# Summary of mean nearest-neighbour distance, density of states near the Fermi level and lattice parameter c across crystals of space group P-62m that contain platinum

Entries: 8 crystals of space group P-62m that contain platinum. Columns: mean nearest-neighbour distance, density of states near the Fermi level and lattice parameter c, as calculated with LDA in VASP.

| crystal | mean nearest-neighbour distance (Å) | DOS within 0.2 eV of the Fermi level (states/eV per atom) | c (Å) |
|---|---|---|---|
| YInPt | 2.8277 | 0.66 | 3.77 |
| YGaPt | 2.7287 | 0.66 | 3.70 |
| Pt5Mo | 2.7324 | 1.17 | 4.53 |
| PdPtSi | 2.4276 | 0.18 | 3.56 |
| YMgPt | 2.7954 | 0.75 | 4.02 |
| GaPt2 | 2.6090 | 0.48 | 2.83 |
| Pt6SiGe2 | 2.4643 | 0.21 | 3.52 |
| CeInPt | 2.8556 | 1.53 | 4.04 |

The lattice parameter c is largest for Pt5Mo and smallest for GaPt2, at 4.53 Å and 2.83 Å. Crystals with a larger lattice parameter c mostly have a higher density of states near the Fermi level. Not every pair follows this. For PdPtSi the lattice parameter c is 3.56 Å, for GaPt2 it is 2.83 Å, yet the density of states near the Fermi level of PdPtSi, at 0.18 states/eV per atom, is lower than the 0.48 states/eV per atom of GaPt2. The lattice parameter c of YMgPt is 4.02 Å, that of CeInPt is 4.04 Å, nearly the same. The density of states near the Fermi level is 0.75 states/eV per atom for YMgPt but 1.53 states/eV per atom for CeInPt.